Below are ionisation energy, electron affinity and minimum direct gap of 12 films that contain sulfur. The values come from PBE calculations run in VASP. Before this step, each structure was relaxed with PBEsol.

| crystal | crystal structure | film | ionisation energy (eV) | electron affinity (eV) | minimum direct gap (eV) |
|---|---|---|---|---|---|
| Sn5Se4S(11-20) | R-3m | 8.4 Å | 4.5 | 3.789 | 0.79 |
| Zn2Cd3Se2S3(11-20) | R3m | 8.1 Å | 5.9 | 4.071 | 1.80 |
| PbS(001) | rock salt | 11.8 Å | 4.4 | 3.109 | 1.25 |
| NaBiS2(11-20) | R-3m | 8.0 Å | 4.7 | 2.895 | 2.00 |
| In2S3(0001) | R-3c | 11.7 Å | 6.8 | 5.840 | 0.95 |
| Ge2SnS3(11-20) | P3m1 | 5.8 Å | 4.4 | 3.931 | 0.73 |
| Ba3Ca2S5(110) | – | 11 Å, Ca at the surface | 4.5 | 3.074 | 1.42 |
| Cd5TeSeS3(11-20) | R3m | 8.5 Å | 5.6 | 4.171 | 1.45 |
| ZrHfS4(010) | P2_1/m | 3.8 Å | 6.4 | 4.575 | 1.95 |
| ZrS2(001) | P2_1/c | 15.6 Å | 5.4 | 4.462 | 1.11 |
| BaS(110) | rock salt | 20.2 Å | 3.8 | 2.161 | 1.70 |
| NaLiS2(010) | C2/m | 4.6 Å | 5.2 | 3.287 | 2.13 |

In2S3(0001) has the highest ionisation energy, 6.8 eV. BaS(110) has the lowest, 3.8 eV. The table shows a tendency for electron affinity to follow ionisation energy. Crystals with a higher ionisation energy mostly have a larger electron affinity. NaBiS2(11-20) and Ge2SnS3(11-20) break the pattern. Ionisation energy: 4.7 eV for NaBiS2(11-20), 4.4 eV for Ge2SnS3(11-20). Electron affinity: 2.895 eV for NaBiS2(11-20), 3.931 eV for Ge2SnS3(11-20), so the electron affinity of NaBiS2(11-20) is smaller.